Listed here are 10 crystals of space group P3m1 with their elastic constant C11 and Young's modulus, calculated at the PET-OMat-S level using UPET.

| crystal | C11 (GPa) | Young's modulus (GPa) |
|---|---|---|
| InAu2PdSb | 88 | 29.8 |
| MgCdTe2 | 53 | 34.0 |
| Cd2HgTe2S | 60 | 37.5 |
| MgCd2HgS4 | 77 | 46.2 |
| NiPd2WSi2 | 238 | 66.2 |
| Al3Sb2P | 97 | 76.1 |
| AlGaSbAs | 102 | 79.8 |
| TaVN2 | 259 | 98.0 |
| AlGa2P3 | 151 | 121.1 |
| HfMoN2 | 405 | 374.4 |

At 374.4 GPa, the Young's modulus of HfMoN2 is the highest in the set. The lowest Young's modulus belongs to InAu2PdSb, with 29.8 GPa. Crystals with a higher Young's modulus mostly have a higher elastic constant C11 as well. Cd2HgTe2S does not fit this tendency: its Young's modulus is higher than that of InAu2PdSb (37.5 GPa against 29.8 GPa), yet its elastic constant C11 is lower (60 GPa against 88 GPa).